Mean nearest-neighbour distance, surface energy and electron affinity of films that contain gallium

For 10 films that contain gallium, the mean nearest-neighbour distance, surface energy and electron affinity were calculated with Quantum ESPRESSO at the PBE level and are given in the table.

| crystal | crystal structure | film | mean nearest-neighbour distance (Å) | surface energy (J/m²) | electron affinity (eV) |
|---|---|---|---|---|---|
| Al2GaInN4(100) | I-4 | 6.9 Å | 1.8748 | 2.4 | 4.563 |
| ScGaN2(11-20) | P3m1 | 10.2 Å | 1.9650 | 1.3 | 2.488 |
| Ga3AsPN(11-20) | P3m1 | 5.6 Å | 2.1689 | 0.5 | 4.372 |
| GaInP2(11-20) | P3m1 | 4.0 Å | 2.3650 | 0.4 | 3.734 |
| Ga5AsP4(010) | Cm | 7.9 Å | 2.3699 | 0.7 | 4.039 |
| AlGa2As2P(100) | Imm2 | 6.0 Å | 2.4061 | 0.7 | 4.844 |
| CaGa2P2(11-20) | P6_3/mmc | 7.7 Å | 2.4328 | 0.8 | 3.565 |
| Al2Ga2InAs5(010) | Cm | 6.2 Å | 2.4920 | 0.6 | 4.727 |
| Ga5BiSb4(11-20) | R3m | 6.6 Å | 2.6967 | 0.4 | 4.432 |
| Ga2InBi3(100) | I-4m2 | 4.6 Å | 2.7904 | 0.2 | 3.827 |

With 4.844 eV, AlGa2As2P(100) has the largest electron affinity in the table, while ScGaN2(11-20) has the smallest, 2.488 eV. A clear trend of the electron affinity with the mean nearest-neighbour distance is not found for these crystals. Although AlGa2As2P(100) and CaGa2P2(11-20) are close in mean nearest-neighbour distance, at 2.4061 Å and 2.4328 Å, their electron affinity values of 4.844 eV and 3.565 eV are clearly different.